For 8 point defects in crystals that contain scandium, the maximum shift of a host atom and outward shift of the neighbours given here come from PET-MAD-S 1.6+D3(BJ) calculations run in UPET.

```
crystal	crystal structure	defect	max. shift of a host atom (Å)	mean outward shift of neighbours (Å)
ScGa3C3	P6_3/mmc	Ga-on-Sc antisite, cell of 56 atoms	0.022	-0.01
MgSc2S4	spinel	Sc-on-Mg antisite, cell of 28 atoms	0.044	0.00
Y9Sc2InN12	C2/m	Sc-on-Y antisite (site 3 of 4), cell of 24 atoms	0.069	-0.07
YSc4N5	Immm	N vacancy (site 1 of 3), cell of 29 atoms	0.112	0.10
NaScZn4As4	P2/m	Zn-on-As antisite (next to 1 Na, 2 Sc and 4 Zn), cell of 30 atoms	0.121	-0.02
ScCu3Se3	R-3	Sc vacancy, cell of 27 atoms	0.122	-0.02
ScAlGaInO6	R3	In-on-Ga antisite, cell of 40 atoms	0.168	0.11
ScZrAgSe4	Imma	Zr vacancy, cell of 27 atoms	0.281	-0.04
```

In this set, outward shifts of the neighbours and maximum shifts of a host atom vary without any clear connection.